**Calculated density and volume per atom of crystals that contain neodymium**

Below are the density and volume per atom of 7 crystals that contain neodymium. These were computed, not measured. We used PBE as run in VASP. Unlike the other columns, the mean atomic mass was not computed. It was derived from the formula.

| crystal | structure | mean atomic mass (u) | density (g/cm³) | volume per atom (Å³) |
|---|---|---|---|---|
| NdNb | rock salt | 118.6 | 9.1 | 21.67 |
| NdHf | P6_3/mmc | 161.4 | 6.9 | 38.75 |
| KNd2Sb3 | R-3m | 115.5 | 2.9 | 66.60 |
| Nd2Y2Cl | P6mm | 100.3 | 4.5 | 36.94 |
| Nd3BeCl | Pm-3m | 95.4 | 5.0 | 31.98 |
| NdHf | CsCl type | 161.4 | 9.8 | 27.36 |
| NdAg3Sb2 | P6/mmm | 118.6 | 3.9 | 50.39 |

We saw a tendency in the table. Where the density was higher, the volume per atom was mostly smaller. The tendency failed for NdHf (P6_3/mmc) and Nd2Y2Cl. NdHf (P6_3/mmc) had a higher density (6.9 g/cm³ against 4.5 g/cm³). But its volume per atom of 38.75 Å³ was larger than the 36.94 Å³ of Nd2Y2Cl. The atoms of NdHf (P6_3/mmc) took up more room than those of Nd2Y2Cl. Still, NdHf (P6_3/mmc) was denser. The reason was mass. The mean atomic mass was 161.4 u for NdHf (P6_3/mmc) and 100.3 u for Nd2Y2Cl. Dividing mass by volume per atom put NdHf (P6_3/mmc) ahead. The density was highest for NdHf (CsCl type) (9.8 g/cm³) and lowest for KNd2Sb3 (2.9 g/cm³).

Volumes from PBE are usually slightly above measured ones, which makes densities slightly low.